The table lists the surface energy and mean nearest-neighbour distance of 8 films that contain platinum, calculated with MEAM in LAMMPS 22 Jul 2025.

```
crystal,crystal structure,film,surface energy (J/m²),mean nearest-neighbour distance (Å)
Ni5Pt(100),C2/m,12.2 Å,1.50,2.487
CoPt(001),Pmma,4.6 Å,1.96,2.497
Ni3Pt(111),Cu3Au type,4.2 Å,1.61,2.504
NiPt(11-20),WC type,9.4 Å,2.03,2.522
Fe3Pt(111),Cu3Au type,8.5 Å,2.32,2.570
FePt(10-10),R-3m,5.5 Å,2.52,2.585
AlPt(110),CsCl type,8.6 Å,1.86,2.629
TiPt(100),Pmma,13.7 Å,2.52,2.769
```

As a rule, the surface energy is higher where the mean nearest-neighbour distance is larger. Compare AlPt(110) with NiPt(11-20): the mean nearest-neighbour distance is 2.629 Å for AlPt(110) and 2.522 Å for NiPt(11-20), while the surface energy is 1.86 J/m² and 2.03 J/m². So the crystal with the larger mean nearest-neighbour distance here has the lower surface energy.